This table collects calculated values for 10 point defects in crystals that contain nitrogen. The properties shown are defect formation energy, outward shift of the neighbours and density of states near the Fermi level, and every value comes from LDA calculations in VASP.

```
crystal,crystal structure,defect,defect formation energy (eV),mean outward shift of neighbours (Å),DOS within 0.4 eV of the Fermi level (states/eV per atom)
TiMoN2,P-6m2,"Ti vacancy, cell of 35 atoms",3.031,0.1,0.313
ZrN,NiAs type,"Zr vacancy, cell of 35 atoms",0.660,0.1,0.275
TaNbCN,R3m,"N vacancy, cell of 27 atoms",1.968,0.0,0.321
TaNbN2,P-6m2,"Nb vacancy, cell of 35 atoms",4.025,0.1,0.214
Ti3CN2,P2_1/m,"Ti vacancy (next to 2 C and 4 N), cell of 23 atoms",5.754,0.1,0.246
VW2N3,R32,"V vacancy, cell of 23 atoms",0.707,0.1,0.325
Ti2CN,R-3m,"N-on-C antisite, cell of 32 atoms",-2.635,0.0,0.326
TaNb2N3,P-6m2,"Nb vacancy, cell of 23 atoms",4.298,0.1,0.298
W2MoN3,P-6m2,"W vacancy, cell of 23 atoms",-0.993,0.0,0.445
ZrHf2CN2,Imm2,"Zr vacancy, −1% biaxial strain in the (001) plane, cell of 29 atoms",4.804,0.1,0.209
```

Comparing any two crystals in the table, the one with the higher defect formation energy will usually have the lower density of states near the Fermi level. This is a general pattern rather than a rule without exceptions. The Ti vacancy in TiMoN2 does not follow this pattern. Its defect formation energy of 3.031 eV is higher than the 0.660 eV of the Zr vacancy in ZrN, yet its density of states near the Fermi level, 0.313 states/eV per atom, is higher than that of the Zr vacancy in ZrN (0.275 states/eV per atom). The crystal with the highest defect formation energy is the Ti vacancy in Ti3CN2 (5.754 eV), and the one with the lowest defect formation energy is the N-on-C antisite in Ti2CN (-2.635 eV).

The defects here are neutral, and their energies are given for atoms exchanged with the pure elements.